We calculated the surface energy and density of states near the Fermi level of 14 films that contain hafnium with PBE, using Quantum ESPRESSO 7.5, and collected the results in the table.

| crystal | crystal structure | film | surface energy (J/m²) | DOS within 0.2 eV of the Fermi level (states/eV per atom) |
|---|---|---|---|---|
| Zr2Hf3(001) | C2/m | 14.5 Å | 1.84 | 1.33 |
| HfTiN(100) | Pmn2_1 | 4.7 Å | 2.34 | 1.02 |
| HfTaSi(110) | Fmmm | 6.7 Å | 2.44 | 1.00 |
| Hf2AlNi2(100) | P4/mbm | 3.5 Å | 2.08 | 1.00 |
| ZrHfN(100) | Pmn2_1 | 4.9 Å | 2.19 | 0.93 |
| HfSiTe(100) | P4/nmm | 3.7 Å | 1.29 | 0.85 |
| Hf2NiRu(110) | Heusler | 6.8 Å | 1.75 | 0.84 |
| Hf4CN(100) | Cmmm | 7.6 Å | 2.37 | 0.83 |
| ZrHfGe2(100) | Pmmn | 6.0 Å | 1.61 | 0.75 |
| HfNbN2(11-20) | P-6m2 | 7.6 Å | 2.34 | 0.58 |
| HfPd2(110) | I4/mmm | 12.1 Å | 1.45 | 0.54 |
| ZrHf2MoC4(010) | C2/m | 6.5 Å | 2.93 | 0.40 |
| Zr2HfMoC4(010) | Cm | 6.5 Å | 2.82 | 0.40 |
| Hf2CrN3(10-10) | P-3m1 | 5.5 Å | 2.28 | 0.36 |

There is no clear tendency between surface energy and density of states near the Fermi level among these crystals.